### Crystals of space group I-4m2: elastic constant C12, elastic constant C33, shear modulus and elastic constant C13

For 10 crystals of space group I-4m2, the table reports the elastic constant C12, elastic constant C33, shear modulus and elastic constant C13, computed at the PBEsol level in the unnamed plane-wave code.

<table>
<tr><th>crystal</th><th>C12 (GPa)</th><th>C33 (GPa)</th><th>shear modulus (GPa)</th><th>C13 (GPa)</th></tr>
<tr><td>TaNb2VC4</td><td>131.6</td><td>704.5</td><td>215.43</td><td>131.0</td></tr>
<tr><td>NbWO4</td><td>98.0</td><td>318.6</td><td>111.82</td><td>35.7</td></tr>
<tr><td>Ti2Mo2CN</td><td>143.7</td><td>233.3</td><td>96.57</td><td>132.4</td></tr>
<tr><td>NbGaO4</td><td>136.1</td><td>187.7</td><td>48.03</td><td>142.5</td></tr>
<tr><td>Ga2InP3</td><td>30.3</td><td>120.3</td><td>43.92</td><td>57.9</td></tr>
<tr><td>AlGa2In2P5</td><td>32.3</td><td>115.1</td><td>41.33</td><td>58.6</td></tr>
<tr><td>NbInO4</td><td>112.3</td><td>177.2</td><td>37.78</td><td>139.4</td></tr>
<tr><td>AlGa2In2As5</td><td>26.2</td><td>94.9</td><td>34.32</td><td>48.2</td></tr>
<tr><td>Al3BiAs2</td><td>25.4</td><td>88.4</td><td>32.03</td><td>45.7</td></tr>
<tr><td>AlGa2In2Sb5</td><td>21.2</td><td>71.1</td><td>25.45</td><td>36.0</td></tr>
</table>

The shear modulus and the elastic constant C33 broadly increase together: where the shear modulus is higher, the elastic constant C33 is usually higher. One case that departs from this is Ga2InP3, whose shear modulus of 43.92 GPa exceeds the 37.78 GPa of NbInO4, while its elastic constant C33 of 120.3 GPa is lower than the 177.2 GPa of NbInO4. Of the crystals listed, 5 contain indium. Their mean shear modulus is 36.56 GPa, against 100.78 GPa for the remainder.